Here we give the minimum direct gap and effective electron mass of 8 crystals of three elements. The values come from LAK calculations in VASP. The crystal structures were relaxed beforehand with r2SCAN+rVV10.

```
crystal	minimum direct gap (eV)	electron mass (mₑ)
GaB2N3 (Fmm2)	4.292	0.56
ScB2N3 (Fmm2)	2.782	0.56
AlGa2N3 (Fmm2)	2.587	0.23
PbHCl2 (P2_1/c)	1.641	0.76
PbBi2Te4 (R-3m)	0.972	0.16
GeSeS (P6_3mc)	0.935	0.31
HfPdS4 (P2/m)	0.930	0.47
GeSb2Se4 (R3m)	0.312	0.78
```

The minimum direct gap ranges from 0.312 eV for GeSb2Se4 to 4.292 eV for GaB2N3. In this table, the effective electron mass and the minimum direct gap show no clear relation.